Calculations with r2SCAN in VASP 6.6.1 yield the ionisation energy and minimum direct gap of 14 films that contain chlorine, which the table collects. The geometries come from an earlier relaxation with PBEsol.

```
crystal	crystal structure	film	ionisation energy (eV)	minimum direct gap (eV)
BaCSNCl(010)	P2_1/m	6.9 Å	5.6	4.316
KCl(001)	rock salt	12.5 Å	6.5	5.813
BaPbH2Cl2(100)	–	9 Å, Pb at the surface	5.1	2.652
CaBrCl(111)	–	8 Å, Br at the surface	7.8	5.568
BaCl2(001)	Pnma	4.7 Å	8.1	6.506
CsRbCl2(110)	P4/mmm	13.5 Å	6.0	5.325
Cd2AsCl(11-20)	P3m1	6.6 Å	5.4	1.315
CaCl2(001)	–	10 Å, Ca at the surface	7.1	5.817
BaSrCl4(101)	P4/mmm	12.3 Å	7.4	5.832
LiAgCl2(11-20)	R3m	4.0 Å	6.6	3.842
K3S2Cl3O7(010)	–	8 Å, S at the surface	6.4	3.803
CsKCl2(110)	–	9 Å, Cs at the surface	5.1	4.693
RbKCl2(110)	–	9 Å, Rb at the surface	5.9	5.162
K2SeCl2O5(010)	–	11 Å, Se at the surface	6.2	2.660
```

Crystals with a larger minimum direct gap tend to have a higher ionisation energy as well, though not without exception. CsRbCl2(110) and LiAgCl2(11-20) go against this tendency: CsRbCl2(110) has the larger minimum direct gap of the two (5.325 eV against 3.842 eV), yet its ionisation energy, 6.0 eV, is lower than that of LiAgCl2(11-20), 6.6 eV.